The table below lists the mean nearest-neighbour distances of 9 crystals that contain bismuth, calculated with SevenNet-l3i5 in SevenNet. The mean atomic mass is not a product of the calculations. It is fixed by the chemical formula.

```json
[
  {"crystal": "InBi", "structure": "P4/nmm", "mean nearest-neighbour distance (Å)": 3.1437, "mean atomic mass (u)": 161.90},
  {"crystal": "KBiTe2", "structure": "R-3m", "mean nearest-neighbour distance (Å)": 3.2809, "mean atomic mass (u)": 125.82},
  {"crystal": "Ni2BiSb", "structure": "P-6m2", "mean nearest-neighbour distance (Å)": 2.5972, "mean atomic mass (u)": 112.03},
  {"crystal": "Ba10Al10InBi", "structure": "Pmm2", "mean nearest-neighbour distance (Å)": 3.1895, "mean atomic mass (u)": 89.41},
  {"crystal": "AlCu6Bi", "structure": "P-6m2", "mean nearest-neighbour distance (Å)": 2.5961, "mean atomic mass (u)": 77.15},
  {"crystal": "Sr2TaBiO6", "structure": "P4/mmm", "mean nearest-neighbour distance (Å)": 2.2468, "mean atomic mass (u)": 66.12},
  {"crystal": "BiFeO3", "structure": "R3m", "mean nearest-neighbour distance (Å)": 2.0072, "mean atomic mass (u)": 62.56},
  {"crystal": "BaLiBiTeO6", "structure": "F-43m", "mean nearest-neighbour distance (Å)": 2.1398, "mean atomic mass (u)": 57.68},
  {"crystal": "AlBiO4", "structure": "P3_121", "mean nearest-neighbour distance (Å)": 1.8198, "mean atomic mass (u)": 49.99}
]
```

Of the crystals in the table, KBiTe2 has the largest mean nearest-neighbour distance (3.2809 Å) and AlBiO4 the smallest (1.8198 Å). A higher mean atomic mass generally goes together with a larger mean nearest-neighbour distance in this table. Comparing InBi with KBiTe2 gives a counterexample. The mean atomic mass is higher for InBi (161.90 u against 125.82 u), while the mean nearest-neighbour distance is smaller (3.1437 Å against 3.2809 Å).